### Results for crystals of the Cu3Au type: elastic constant C11, Debye temperature and elastic constant C44

This table gives calculated values of the elastic constant C11, Debye temperature and elastic constant C44 for 15 crystals of the Cu3Au type. All values come from PET-OMAD-S calculations run in UPET.

```
crystal  C11 (GPa)  elastic Debye temperature (K)  C44 (GPa)
TiIr3          468                            430        230
HfIr3          413                            362        194
ZrIr3          404                            383        189
Pt3Ge          303                            251         71
ZrPd3          267                            371         99
AgAu3          173                            169         35
ScAl3          159                            574         66
Ag3Hg          142                            216         46
InCu3          141                            288         64
Ag3As          138                            221         30
LuAl3          127                            380         60
Mg3Hg           63                            204         23
Mg3Bi           63                            194         13
CaPb3           53                            137         22
LuTl3           49                             97         18
```

The elastic constant C11 and the elastic constant C44 tend to move together in this table, although not every pair of crystals follows the pattern. AgAu3 and InCu3 go against this tendency. The elastic constant C11 is 173 GPa for AgAu3 and 141 GPa for InCu3, so it is higher for AgAu3, but the elastic constant C44 of AgAu3 is lower: 35 GPa compared with 64 GPa.